The table below lists the mean nearest-neighbour distance and density of states near the Fermi level of 17 crystals that contain silicon, all calculated with PBEsol in VASP 6.6.1.

```
crystal,structure,mean nearest-neighbour distance (Å),DOS within 0.2 eV of the Fermi level (states/eV per atom)
AlMo4SiN2,P-6m2,2.27,1.0
CoNi2AuSi4,Pm,2.29,0.3
FeNiSi4,R-3m,2.30,0.4
CoRu2Si6,Immm,2.30,0.3
CoNiWSi6,P3m1,2.31,0.3
CoSi2,CdI2 type,2.31,0.5
VCo3Ni2SiGe2,Pm,2.31,0.9
Ni2PtIrSi2Ge2,Pm,2.35,0.3
CoPtIr2Si4,Pm,2.35,0.3
Ti3Co2Pt2Si,Pm,2.39,0.6
Ti2PtMoSi4,Pm,2.47,0.5
SiGe2Sn,P3m1,2.47,0.1
PdSi,I-4m2,2.48,0.5
Ir3RuSi3Ge,R3,2.50,0.6
TiTaMoSi6,P2,2.53,0.3
ZrSiSe4,P-4m2,2.54,0.2
ZrRuSi,P-62m,2.56,0.4
```

Reading down the mean nearest-neighbour distance column, ZrRuSi has the largest value at 2.56 Å, and AlMo4SiN2 has the smallest at 2.27 Å. Plotting mean nearest-neighbour distance against density of states near the Fermi level for this table would show a scatter without a clear trend.